Lattice parameter c, net spin moment per atom and band gap of crystals of space group R3

For 14 crystals of space group R3, the lattice parameter c, net spin moment per atom and band gap were calculated with VASP 6.6.1 at the rev-vdW-DF2 level and are given in the table. Not all of these crystals are necessarily possible to make, and this is not shown by calculations of this kind. Some exist only on paper.

| crystal | c (Å) | net moment per atom (μB) | band gap (eV) |
|---|---|---|---|
| MnSiCl6 | 16.98 | 0.625 | 1.60 |
| Cr2Cl3F3 | 15.37 | 0.750 | 1.45 |
| MnPbCl6 | 15.96 | 0.375 | 1.18 |
| MnSnCl6 | 17.51 | 0.625 | 1.10 |
| MnGeCl6 | 17.19 | 0.625 | 0.75 |
| CrFeBr3Cl3 | 17.67 | 0.250 | 0.39 |
| AgAuReCl6 | 17.05 | 0.333 | 0.32 |
| VIr3O6 | 13.64 | 0.199 | 0.19 |
| CrRuCl6 | 16.97 | 0.250 | 0.00 |
| CrRuBr3Cl3 | 17.48 | 0.250 | 0.00 |
| MnFeBr6 | 17.97 | 0.125 | 0.00 |
| LiAuMoCl6 | 17.26 | 0.222 | 0.00 |
| MnCrBr3Cl3 | 17.71 | 0.125 | 0.00 |
| Ti3VO6 | 14.02 | 0.095 | 0.00 |

- Cr2Cl3F3 has the largest net spin moment per atom (0.750 μB) and Ti3VO6 the smallest (0.095 μB).
- The net spin moment per atom and the band gap tend to increase together: crystals with a larger net spin moment per atom mostly have a larger band gap.
- The trend is broken by CrRuCl6 and VIr3O6. With 0.250 μB, CrRuCl6 has a larger net spin moment per atom than VIr3O6 with 0.199 μB, but the band gap of CrRuCl6 (0.00 eV) is smaller than that of VIr3O6 (0.19 eV).
- The 11 crystals that contain chlorine have a mean net spin moment per atom of 0.403 μB. For the others, the mean is 0.140 μB.